The table below lists the band gaps of 7 crystals of space group P2_1/m, calculated with LDA in FLEUR. Prior to these calculations, all structures were relaxed with rev-vdW-DF2. The column for mean atomic mass is derived from the chemical formulae rather than from the calculations.

| crystal | band gap (eV) | mean atomic mass (u) |
|---|---|---|
| SrSnO2 | 1.65 | 59.6 |
| GeSnS2 | 0.73 | 63.9 |
| Ge2SeS | 0.86 | 64.1 |
| CdSnO2 | 0.55 | 65.8 |
| GeSnSe2 | 0.50 | 87.3 |
| TiSnTeSe3 | 0.00 | 88.5 |
| SnPbO2 | 0.53 | 89.5 |

The data suggest an inverse tendency: where the mean atomic mass is higher, the band gap is usually smaller. Ge2SeS and GeSnS2 go against this tendency. Ge2SeS has the higher mean atomic mass of the two (64.1 u against 63.9 u). Yet its band gap is larger: 0.86 eV against 0.73 eV. SrSnO2 shows the largest band gap in the set, 1.65 eV, while the smallest band gap, 0.00 eV, is found for TiSnTeSe3.

Band gaps calculated with LDA are usually smaller than measured ones.